Calculated values (rSCAN, VASP 6.6.1) of the mean nearest-neighbour distance and minimum direct gap are tabulated for 10 crystals that contain oxygen. Unlike the other columns, the mean atomic mass is fixed by the formula.

```
crystal,mean nearest-neighbour distance (Å),minimum direct gap (eV),mean atomic mass (u)
HfPbO3 (cubic perovskite),2.2278,2.9,87
MgCO3 (R-3c),1.4472,6.3,17
NaLiTa2O6 (Cmmm),2.0667,3.3,49
MgSiO3 (R3c),1.8006,6.5,20
BaSnCO (P3m1),2.2255,0.7,71
CaZrO3 (cubic perovskite),2.2243,4.2,36
Ba2ZrTiO6 (P4mm),2.1441,2.9,51
Cs2CO3 (P6_3/mcm),1.9082,3.9,54
Ta3BiN4O4 (Cm),1.9660,1.6,73
AlSbO4 (P3_221),1.7690,3.5,35
```

The largest minimum direct gap in the table is found for MgSiO3 (6.5 eV), the smallest for BaSnCO (0.7 eV). As a rule, the minimum direct gap falls as the mean atomic mass rises in this table. HfPbO3 and BaSnCO run against this. HfPbO3 has the higher mean atomic mass (87 u against 71 u), but its minimum direct gap, 2.9 eV, is larger than the 0.7 eV of BaSnCO. The tendency is also not followed by Cs2CO3 when compared with NaLiTa2O6. Although a higher mean atomic mass is recorded for Cs2CO3 (54 u, against 49 u for NaLiTa2O6), its minimum direct gap of 3.9 eV is larger than that of NaLiTa2O6, which is 3.3 eV. These results do not establish that every crystal listed can be made. Some have been described only on paper.